### Films that contain selenium: work function and density of states near the Fermi level

Each row gives the calculated work function and density of states near the Fermi level of one of 9 films that contain selenium (r2SCAN, the unnamed code). Before these calculations, the structures were relaxed using PBE.

| crystal | crystal structure | film | work function (eV) | DOS within 0.2 eV of the Fermi level (states/eV per atom) |
|---|---|---|---|---|
| V2SeO3(100) | – | 9 Å, Se at the surface | 5.5 | 0.303 |
| Cu2GeSe3(100) | Imm2 | 6.1 Å | 5.3 | 0.374 |
| PtTeSe(11-20) | P3m1 | 5.9 Å | 5.3 | 0.384 |
| Nb2Se3(010) | P2_1/m | 6.9 Å | 5.0 | 0.389 |
| Cu3SbSe4(100) | I-42m | 11.5 Å | 5.1 | 0.483 |
| Ti2SeS(100) | Imm2 | 10.0 Å | 3.7 | 0.546 |
| PdSe2(111) | Pa-3 | 7.3 Å | 5.6 | 0.653 |
| Cu3Se2(100) | P-42_1m | 9.6 Å | 5.7 | 0.725 |
| TiSe(001) | – | 9 Å, Se at the surface | 3.9 | 1.015 |

Of all entries, TiSe(001) has the highest density of states near the Fermi level, at 1.015 states/eV per atom, while V2SeO3(100) has the lowest, at 0.303 states/eV per atom. Sorting by work function gives no clear order in density of states near the Fermi level.